# Calculated mean nearest-neighbour distance and surface energy for films with (11-20) faces

The mean nearest-neighbour distance and surface energy of 11 films with (11-20) faces were computed in UPET at the PET-OMat-S level and are listed here.

```
crystal,crystal structure,film,mean nearest-neighbour distance (Å),surface energy (J/m²)
TaAl(11-20),R-3m,5.8 Å,2.73,1.8
Ti(11-20),hcp,4.4 Å,2.71,1.8
Al3GaSb4(11-20),R3m,6.6 Å,2.68,0.5
Cd3TeSe2(11-20),P3m1,8.8 Å,2.67,0.2
ZnNiSn2(11-20),P-3m1,8.3 Å,2.55,0.8
Al2BiAs(11-20),R3m,6.4 Å,2.55,0.4
Ge2Sn3C(11-20),P3m1,8.1 Å,2.44,0.5
AlP(11-20),wurtzite,5.8 Å,2.34,0.8
HfMoC(11-20),P3m1,4.7 Å,2.08,2.6
Na2TaNbO6(11-20),R-3,8.2 Å,2.01,1.0
MgZnO2(11-20),P-6m2,7.0 Å,1.98,1.1
```

Across the table, the mean nearest-neighbour distance says little about the surface energy. HfMoC(11-20) has the highest surface energy, 2.6 J/m², while Cd3TeSe2(11-20) has the lowest, 0.2 J/m². Ti(11-20) and Al3GaSb4(11-20) have nearly the same mean nearest-neighbour distance, 2.71 Å and 2.68 Å, but clearly different surface energies: 1.8 J/m² and 0.5 J/m².